For 19 crystals of space group Pm that contain germanium, the density, lattice parameter b and mean nearest-neighbour distance were computed with LDA in CP2K. The table shows them. The mean atomic mass is not an output of the calculations but is fixed by the formula.

```
crystal	mean atomic mass (u)	density (g/cm³)	b (Å)	mean nearest-neighbour distance (Å)
Co3Ni5Si3Ge	52	8.37	3.65	2.2773
Co2Ni2SiGe3	60	8.19	3.23	2.2705
Co4Si3Ge	49	7.17	2.93	2.2490
Co3NiSi3Ge	49	7.08	3.07	2.2455
Co2Ni2Si3Ge	49	7.03	3.15	2.2437
CoNi3Si3Ge	49	6.96	3.24	2.2458
Ni4Si3Ge	49	6.91	3.34	2.2503
GaGeSnSb3Te8	118	6.81	4.16	2.9053
GeSnSe2	87	6.00	4.03	2.6732
SiGe5N8	36	5.14	3.02	1.7860
Si3Ge11Sn2	70	5.14	3.99	2.4174
Si3Ge12Sn	67	5.07	3.96	2.4033
Si2Ge3SnN8	36	5.02	3.04	1.7732
Si4Ge11Sn	64	4.90	3.95	2.3874
Ge2SiN4	33	4.80	2.99	1.7666
Si3Ge3N8	30	4.45	2.96	1.7472
SiGe5P8	46	3.50	3.70	2.2863
Si3Ge	39	3.25	3.85	2.3380
Si7Ge	34	2.82	3.81	2.3325
```

The lattice parameter b ranges from 2.93 Å for Co4Si3Ge to 4.16 Å for GaGeSnSb3Te8. In most cases, the crystal with the larger mean nearest-neighbour distance also has the larger lattice parameter b.

Co4Si3Ge and Si2Ge3SnN8 go against this. The mean nearest-neighbour distance of Co4Si3Ge is larger (2.2490 Å against 1.7732 Å), but its lattice parameter b is smaller (2.93 Å against 3.04 Å). With mean nearest-neighbour distances of 2.2455 Å and 2.2863 Å, Co3NiSi3Ge and SiGe5P8 are close in mean nearest-neighbour distance, yet their lattice parameters b of 3.07 Å and 3.70 Å are not.